# Formation energy, band gap and density of states near the Fermi level for crystals of space group R3m that contain oxygen

Listed below are 6 crystals of space group R3m that contain oxygen. For each, the formation energy, band gap and density of states near the Fermi level were calculated with PBEsol, using Quantum ESPRESSO 7.5.

| crystal | formation energy (eV/atom) | band gap (eV) | DOS within 0.2 eV of the Fermi level (states/eV per atom) |
|---|---|---|---|
| ZnInAuO4 | -0.8665 | 0.000 | 0.24 |
| ZnGaAuO4 | -1.0030 | 0.000 | 0.26 |
| AlCuSO | -1.0773 | 0.000 | 0.12 |
| AlAuO2 | -1.3277 | 0.000 | 0.73 |
| ZnAlAuO4 | -1.3636 | 0.000 | 0.31 |
| Zr2Hf3NO4 | -2.2622 | 0.000 | 0.42 |

The formation energy and the density of states near the Fermi level tend to move in opposite directions. Where the formation energy is higher, the density of states near the Fermi level is mostly lower. ZnInAuO4 and AlCuSO go against this tendency. ZnInAuO4 has the higher formation energy of the two (-0.8665 eV/atom against -1.0773 eV/atom). Yet its density of states near the Fermi level is higher (0.24 states/eV per atom against 0.12 states/eV per atom). The 3 crystals that contain zinc have a mean formation energy of -1.0777 eV/atom. The other crystals have a mean of -1.5557 eV/atom. Consider the series ZnAlAuO4 -1.3636 eV/atom, ZnGaAuO4 -1.0030 eV/atom, ZnInAuO4 -0.8665 eV/atom. One element moves down its group, and the formation energy rises at every step. Measured band gaps are usually larger than those calculated with PBEsol. The calculations cover crystals that may never have been made. Some of them exist only on paper.